For 8 crystals of space group I-4m2, I calculated the density and mean nearest-neighbour distance with MACE-MPA-0 in MACE, and the results are in the table below. The average atomic mass column needs no calculation beyond the formula itself.

| crystal | mean atomic mass (u) | density (g/cm³) | mean nearest-neighbour distance (Å) |
|---|---|---|---|
| CaZrAu2Se4 | 105.1 | 7.026 | 2.75 |
| LaNdAg2O4 | 70.4 | 7.027 | 2.42 |
| Al2GaAs3 | 58.1 | 4.104 | 2.48 |
| AlTlH4 | 39.2 | 4.349 | 1.83 |
| GaInAsP | 72.6 | 4.787 | 2.49 |
| RbRuMoAs2 | 86.5 | 6.047 | 2.73 |
| Mg2Cu3O5 | 31.9 | 4.453 | 1.98 |
| MnCuSb | 80.1 | 6.986 | 2.65 |

Of all the crystals here, CaZrAu2Se4 has the largest mean nearest-neighbour distance (2.75 Å) and AlTlH4 the smallest (1.83 Å). There is a tendency for a higher mean atomic mass to come with a larger mean nearest-neighbour distance. LaNdAg2O4 and Al2GaAs3 go the other way. The mean atomic mass is 70.4 u for LaNdAg2O4 and 58.1 u for Al2GaAs3, so higher for LaNdAg2O4, but the mean nearest-neighbour distance of LaNdAg2O4 is smaller, 2.42 Å against 2.48 Å.